The following values are calculated, not measured: maximum atomic spin moments for 10 crystals of space group F-43m, obtained with PBE in SIESTA. These values refer to structures relaxed beforehand with PBEsol. Unlike the other columns, the mean atomic mass is taken from the formula rather than from any calculation.

| crystal | mean atomic mass (u) | max. spin moment of an atom (μB) |
|---|---|---|
| InMo4Se8 | 87.0 | 0.0 |
| GaMo4Se8 | 83.5 | 0.0 |
| AlMo4Se8 | 80.2 | 0.0 |
| HfRuSnPbO6 | 70.1 | 1.3 |
| MnIn4FeO8 | 49.9 | 4.5 |
| Al4FeHgO8 | 35.2 | 3.6 |
| Mn4NiCuO8 | 33.6 | 2.6 |
| MnFe4CoO8 | 33.2 | 4.1 |
| Ti4MnFeO8 | 30.7 | 4.2 |
| CsKMnH6 | 25.9 | 2.8 |

Crystals with a larger maximum atomic spin moment tend to have a lower mean atomic mass, although the trend is not strict. An exception is MnIn4FeO8: its maximum atomic spin moment (4.5 μB) is larger than that of CsKMnH6 (2.8 μB), yet its mean atomic mass (49.9 u) is higher than that of CsKMnH6 (25.9 u). The 3 crystals that contain selenium have a mean maximum atomic spin moment of 0.0 μB, against 3.3 μB for the others. Calculations of this kind do not establish whether all of these crystals can actually be made, and some of them exist only on paper.